## Summary of mean nearest-neighbour distance, electron affinity and ionisation energy for films that contain tellurium

Calculations with PBEsol, carried out in GPAW 26.7.0, provide the mean nearest-neighbour distance, electron affinity and ionisation energy of the 12 films that contain tellurium listed below.

```
crystal          crystal structure    film  mean nearest-neighbour distance (Å)  electron affinity (eV)  ionisation energy (eV)
CaTe(110)                rock salt  11.1 Å                                3.089                    2.96                    4.20
Y2TeO6(10-11)                  R-3  14.7 Å                                1.969                    3.13                    6.00
MgTe(10-10)               wurtzite  11.9 Å                                2.738                    3.44                    5.89
InBiTe2(11-20)                R-3m   4.5 Å                                2.954                    3.97                    4.30
Ge4SnTe5(010)                   Cm   4.2 Å                                2.778                    4.05                    4.41
GeTe(001)                rock salt   8.5 Å                                2.767                    4.10                    4.45
Te2Se(100)                      C2  10.8 Å                                2.646                    4.16                    4.75
Ge2TeS(11-20)                  R3m  10.0 Å                                2.509                    4.18                    4.70
Bi3SbTe3S3(010)                 Cm   6.3 Å                                2.648                    4.23                    5.04
Ge2SnTe2Se(010)                 Cm   6.3 Å                                2.675                    4.28                    4.67
GaAgTe2(110)                 I-42d   6.7 Å                                2.608                    4.48                    5.26
AgInTe2(11-20)                 R3m   6.6 Å                                2.768                    4.56                    4.70
```

At 3.089 Å, the mean nearest-neighbour distance of CaTe(110) is the largest in this set. That of Y2TeO6(10-11), at 1.969 Å, is the smallest. The data indicate that ionisation energy and mean nearest-neighbour distance tend to move in opposite directions. A higher ionisation energy is mostly accompanied by a smaller mean nearest-neighbour distance. The tendency is not followed by MgTe(10-10) and Ge2TeS(11-20). Here MgTe(10-10) has the higher ionisation energy, 5.89 eV compared with 4.70 eV, while its mean nearest-neighbour distance of 2.738 Å is larger than the value of 2.509 Å for Ge2TeS(11-20).